Bismuth-doped crystals: calculated maximum gap near the Fermi level and distance to the site's neighbours

The values in the table below are the maximum gap near the Fermi level and distance to the site's neighbours of 15 bismuth-doped crystals, calculated with r2SCAN using the unnamed code.

| crystal | crystal structure | defect | max. gap near the Fermi level (eV) | mean distance to neighbours (Å) |
|---|---|---|---|---|
| Pb3SeS2 | I4/mmm | Bi-doped, cell of 30 atoms | 0.4 | 3.12 |
| Sn4Se7S | – | Bi-doped, sheet, cell of 36 atoms | 0.3 | 3.00 |
| Rb2MnS2 | Ibam | Bi-doped, cell of 30 atoms | 0.9 | 2.84 |
| RuTeSe | Pmn2_1 | Bi-doped, cell of 24 atoms | 0.4 | 2.71 |
| Ga2Se3 | Cc | Bi-doped, cell of 50 atoms | 1.1 | 2.71 |
| SiGe | Cm | Bi-doped, cell of 36 atoms | 0.6 | 2.70 |
| HfSn3S8 | R-3m | Bi-doped, cell of 48 atoms | 0.4 | 2.59 |
| Mg2ZnO3 | P-3m1 | Bi-doped, cell of 24 atoms | 2.2 | 2.33 |
| MgCdSn2O6 | R3 | Bi-doped, cell of 40 atoms | 1.2 | 2.23 |
| MnAl2O4 | spinel | Bi-doped, cell of 56 atoms | 2.9 | 2.20 |
| ZrSiGe2O8 | C2/m | Bi-doped, cell of 48 atoms | 1.4 | 2.16 |
| SiGeO4 | C2 | Bi-doped, cell of 36 atoms | 3.2 | 2.10 |
| Y2Si2O7 | P2_1/m | Bi-doped, cell of 44 atoms | 3.6 | 2.09 |
| Ta2O5 | C2/c | Bi-doped, cell of 28 atoms | 2.1 | 2.09 |
| Sc2Ge2O7 | C2/m | Bi-doped, cell of 33 atoms | 2.6 | 2.08 |

Bi-doped Pb3SeS2 comes out with the largest distance to the site's neighbours in the table (3.12 Å), and Bi-doped Sc2Ge2O7 with the smallest distance to the site's neighbours (2.08 Å). The maximum gap near the Fermi level and the distance to the site's neighbours broadly run against each other here, so that a larger maximum gap near the Fermi level usually comes with a smaller distance to the site's neighbours.

An example that does not follow the pattern is Bi-doped Rb2MnS2, whose maximum gap near the Fermi level of 0.9 eV exceeds the 0.4 eV of Bi-doped HfSn3S8, while the distance to the site's neighbours of Bi-doped Rb2MnS2 (2.84 Å) is larger than that of Bi-doped HfSn3S8 (2.59 Å). If you separate out the 8 crystals that contain oxygen, their mean distance to the site's neighbours is 2.16 Å, against 2.81 Å for the remaining ones.